## Maximum atomic spin moment and maximum gap near the Fermi level of point defects in crystals that contain gallium

Below are 15 point defects in crystals that contain gallium. For each, the maximum atomic spin moment and maximum gap near the Fermi level are given. The values come from r2SCAN calculations in VASP 6.6.1.

```
crystal     crystal structure                                               defect  max. spin moment of an atom (μB)  max. gap near the Fermi level (eV)
Ga3InSe4                    –                    Hg-doped, sheet, cell of 32 atoms                              0.09                                1.50
Al2GaN3                    Cm            N vacancy (site 1 of 6), cell of 35 atoms                              0.16                                2.27
YGaO3                  P6_3cm                           Cd-doped, cell of 30 atoms                              0.17                                3.18
GaAlP2                   P3m1  P vacancy (next to 3 Al and 1 Ga), cell of 35 atoms                              0.21                                0.88
Sc2GaInO6                  R3                           Pb-doped, cell of 40 atoms                              0.24                                1.72
AgGaS2                  I-42d                           As-doped, cell of 32 atoms                              0.26                                0.92
GaInN2                     Cm                            C-doped, cell of 36 atoms                              0.31                                0.44
Ga2O3                    R-3c                                             8.33% As                              0.36                                0.61
ScGa2InO6                  R3           Ga vacancy (site 2 of 2), cell of 39 atoms                              0.53                                2.81
ScAl2GaN4                  Pm           Al vacancy (site 2 of 2), cell of 31 atoms                              0.55                                2.34
LaGaO3                   R-3c                         La vacancy, cell of 29 atoms                              0.61                                3.34
Al2Ga2GeO8               C2/m                            N-doped, cell of 26 atoms                              0.61                                2.10
GaCuW2O8                   P2                                              12.5% N                              0.63                                1.00
Al3GaO6                    Cm           Al vacancy (site 1 of 3), cell of 29 atoms                              0.64                                4.03
GaInO3               P6_3/mmc                           Co-doped, cell of 40 atoms                              3.00                                0.61
```

The Al vacancy in Al3GaO6 has the largest maximum gap near the Fermi level in the table, 4.03 eV. C-doped GaInN2 has the smallest maximum gap near the Fermi level, 0.44 eV. Sorting by maximum atomic spin moment gives no clear order in the maximum gap near the Fermi level.